**Calculated values of distance to the site's neighbours and change in volume per atom for point defects in crystals that contain germanium**

For 9 point defects in crystals that contain germanium, the distance to the site's neighbours and change in volume per atom were calculated with PET-OMat-S using UPET 0.3.1, and the results are given in the table.

\begin{tabular}{lrrrr}
\hline
crystal & crystal structure & defect & mean distance to neighbours (Å) & change in volume (\%) \\
\hline
Ti10Si3Ge3 & P-62m & Ni-doped, cell of 32 atoms & 2.722 & -0.4 \\
Ru5Si4Ge & R-3m & 8.33\% Al & 2.583 & 0.2 \\
Si2GeSn & P3m1 & P-doped, cell of 36 atoms & 2.512 & -0.6 \\
Si2Ge & C2/m & As-doped, cell of 24 atoms & 2.472 & 0.0 \\
Si5Ge2 & Cm & 25\% As & 2.457 & 0.1 \\
GeSnO4 & Pmn2\_1 & Sb-doped, cell of 24 atoms & 2.032 & 0.8 \\
Si3GeO8 & C2 & Ag-doped, cell of 24 atoms & 1.989 & 2.0 \\
Si5GeN8 & I-4 & Ga-doped, cell of 56 atoms & 1.933 & 1.1 \\
Si3Ge3N8 & Pm & 6.25\% C & 1.844 & 1.3 \\
\hline
\end{tabular}

Across the table, a larger distance to the site's neighbours mostly coincides with a smaller change in volume per atom. One deviation is seen for Ru5Si4Ge with 8.33% Al compared with As-doped Si2Ge: the distance to the site's neighbours is larger for Ru5Si4Ge with 8.33% Al (2.583 Å) than for As-doped Si2Ge (2.472 Å), whereas the change in volume per atom of Ru5Si4Ge with 8.33% Al (0.2 %) is larger than that of As-doped Si2Ge (0.0 %). The largest distance to the site's neighbours in the table is found for Ni-doped Ti10Si3Ge3 (2.722 Å), and the smallest distance to the site's neighbours for Si3Ge3N8 with 6.25% C (1.844 Å).